Listed below are 15 crystals of space group Amm2 together with their shear modulus and formation energy, as calculated with PET-OMat-S using UPET.

| crystal | shear modulus (GPa) | formation energy (eV/atom) |
|---|---|---|
| Cd4TeSe2S | 14 | -0.5656 |
| MnZn3Te3Se | 18 | -0.4485 |
| ZnCdCu4Ge2Se8 | 24 | -0.3477 |
| La2Ga4NiPd | 32 | -0.6778 |
| Pd5RuGe3 | 37 | -0.4218 |
| AgAu2Pd3 | 39 | -0.0691 |
| SrZrSi2 | 39 | -0.4322 |
| Fe4CoNi2Pd | 52 | 0.0194 |
| MnFeCo3Pd3 | 63 | -0.0105 |
| Hf2Co4Si3Ge | 91 | -0.6658 |
| Co5RuW2 | 136 | -0.0738 |
| FeCoB2 | 145 | -0.3617 |
| CoRu7 | 167 | 0.0460 |
| TaW2CN2 | 198 | -0.4456 |
| TaNb5N6 | 214 | -1.1559 |

Within this set, the shear modulus does not follow the formation energy in any clear way. The mean formation energy is -0.1744 eV/atom among the 6 crystals that contain cobalt and -0.5071 eV/atom among the others. Not all of these crystals are necessarily accessible in practice. The calculations do not address this, and some exist only on paper.